Calculated defect formation energy, outward shift of the neighbours and maximum gap near the Fermi level for cadmium vacancies

The table below gives the defect formation energy, outward shift of the neighbours and maximum gap near the Fermi level of 20 cadmium vacancies, calculated with r2SCAN in the unnamed plane-wave code.

```
crystal      crystal structure                                                                 defect  defect formation energy (eV)  mean outward shift of neighbours (Å)  max. gap near the Fermi level (eV)
ZnCdO2                      Cm  Cd vacancy, +3% biaxial strain in the (10-10) plane, cell of 35 atoms                           5.1                                   0.2                               0.285
CdHg2Te2Se                P3m1                                           Cd vacancy, cell of 23 atoms                           2.6                                  -0.1                               0.288
CdGeAs2                  I-42d                                           Cd vacancy, cell of 31 atoms                           2.4                                  -0.3                               0.359
Cd4Hg2Se5S                  Cm                             Cd vacancy (site 3 of 4), cell of 35 atoms                           3.6                                  -0.2                               0.649
Na2SrCdSb2              Pmc2_1                                           Cd vacancy, cell of 23 atoms                           2.0                                   0.0                               0.722
Zn2CdO3                 Cmc2_1                                           Cd vacancy, cell of 23 atoms                           5.0                                   0.1                               0.758
Zn2Cd5Se6S                 R3m                             Cd vacancy (site 5 of 5), cell of 41 atoms                           3.7                                  -0.2                               0.968
Zn2Cd3TeSe4               Imm2                   Cd vacancy (next to 2 Se and 2 Te), cell of 29 atoms                           2.4                                  -0.4                               0.973
MgZn3Cd2O6                  Cm                             Cd vacancy (site 1 of 2), cell of 35 atoms                           5.3                                   0.0                               0.998
Zn4Cd2Te3S3                 Cm                    Cd vacancy (next to 2 S and 2 Te), cell of 35 atoms                           2.1                                  -0.4                               1.086
Cd5Se4S                   Imm2                            Cd vacancy (next to 4 Se), cell of 29 atoms                           3.9                                  -0.2                               1.184
Cd6TeSe2S3                  Cm                             Cd vacancy (site 6 of 6), cell of 35 atoms                           3.9                                  -0.1                               1.278
CdTe                  wurtzite                                           Cd vacancy, cell of 35 atoms                           3.0                                  -0.2                               1.288
Zn3Cd4SeS6                 R3m                             Cd vacancy (site 1 of 4), cell of 41 atoms                           4.3                                  -0.2                               1.295
Cd5TeSe2S2               I-4m2                             Cd vacancy (next to 4 S), cell of 29 atoms                           4.3                                   0.0                               1.352
ZnCdSn2O6                   R3                                           Cd vacancy, cell of 39 atoms                           6.5                                   0.1                               1.904
MgCdSeS                   P3m1                                           Cd vacancy, cell of 35 atoms                           3.9                                  -0.2                               1.987
CdPtF6                     R-3                                           Cd vacancy, cell of 31 atoms                           7.0                                   0.1                               2.204
CdSiSnO5                  C2/c                                           Cd vacancy, cell of 47 atoms                           6.1                                   0.1                               2.393
CaCdSi2O6                 C2/c                                           Cd vacancy, cell of 39 atoms                           6.4                                   0.1                               4.389
```

The highest defect formation energy in the table belongs to the Cd vacancy in CdPtF6, at 7.0 eV, and the lowest to the Cd vacancy in Na2SrCdSb2, at 2.0 eV. You will see that outward shift of the neighbours and defect formation energy tend to rise together: where the outward shift of the neighbours is larger, the defect formation energy is mostly higher as well. A counterexample is the Cd vacancy in Na2SrCdSb2, which has a larger outward shift of the neighbours than the Cd vacancy in Zn2Cd5Se6S (0.0 Å against -0.2 Å) and still a defect formation energy that is lower (2.0 eV against 3.7 eV).

We consider only neutral defects, with energies given for exchange of atoms with the pure elements.